### Effective hole mass and minimum direct gap across crystals of four elements

The effective hole mass and minimum direct gap of 10 crystals of four elements were calculated with r2SCAN in VASP and are gathered in the table that follows. Atomic positions and cells were taken from a prior relaxation with PBEsol. Mean atomic masses are listed for reference. They follow from the formulas rather than from the calculations.

| crystal | structure | hole mass (mₑ) | mean atomic mass (u) | minimum direct gap (eV) |
|---|---|---|---|---|
| TiMnRhGe | F-43m | 0.32 | 70 | 0.553 |
| Mg2Cd4Te3Se3 | P3m1 | 0.34 | 93 | 0.968 |
| GaTlTeSe | Fmmm | 0.39 | 120 | 0.627 |
| Ba2WPbO6 | I4/m | 0.41 | 76 | 2.184 |
| LiSbSeO | R3m | 0.60 | 56 | 2.175 |
| Ti2Pt2SiGe | R3m | 0.66 | 98 | 1.452 |
| Lu2GaInO6 | P-6m2 | 1.15 | 63 | 3.159 |
| LaSc2BiO6 | P-3m1 | 1.56 | 53 | 2.584 |
| Al4GaBi3O12 | R3 | 2.71 | 50 | 3.136 |
| ZrHfTi2O8 | I-4m2 | 3.48 | 41 | 4.021 |

At 3.48 mₑ, the effective hole mass of ZrHfTi2O8 is the largest listed, whereas that of TiMnRhGe, at 0.32 mₑ, is the smallest. Sorting the table by effective hole mass shows the minimum direct gap changing in the same direction in most cases, if not in all. Not every pair follows it, however. For Ti2Pt2SiGe the effective hole mass is 0.66 mₑ and for Ba2WPbO6 it is 0.41 mₑ, so Ti2Pt2SiGe has the larger effective hole mass, but its minimum direct gap of 1.452 eV is smaller than the 2.184 eV found for Ba2WPbO6. Separating out the 6 crystals that contain oxygen gives a mean effective hole mass of 1.65 mₑ for that group and 0.43 mₑ for the remainder.